## Table of elastic constant C13, heat capacity at 300 K and Young's modulus for elemental crystals

The table below gives the elastic constant C13, heat capacity at 300 K and Young's modulus of 14 elemental crystals. I calculated all values with PET-OMAD-S in UPET 0.3.1.

```
crystal	C13 (GPa)	isobaric heat capacity at 300 K (J/(K·mol of atoms))	Young's modulus (GPa)
Re (hcp)	237.74	24.47	347.5
Tc (hcp)	191.29	24.07	275.9
Ti (P6/mmm)	45.07	23.83	132.6
Ti (hcp)	69.03	23.33	124.8
Si (I4_1/amd)	71.44	22.63	122.0
Hf (hcp)	61.53	24.69	117.1
Zr (hcp)	64.92	24.28	77.7
Sc (hcp)	32.77	23.98	64.5
Au (P6_3/mmc)	139.54	25.71	62.4
Sb (R-3m)	23.49	24.62	61.8
Y (hcp)	23.05	24.54	53.8
Mg (hcp)	18.91	24.44	49.8
Bi (R-3m)	25.77	24.89	37.8
Sr (hcp)	4.10	25.24	15.8
```

Of the crystals in the table, Re has the highest Young's modulus (347.5 GPa) and Sr the lowest (15.8 GPa). Where one crystal has a higher elastic constant C13 than another, its Young's modulus is in most cases higher too. Au does not fit this tendency: its elastic constant C13 is higher than that of Ti (P6/mmm) (139.54 GPa against 45.07 GPa), yet its Young's modulus is lower (62.4 GPa against 132.6 GPa).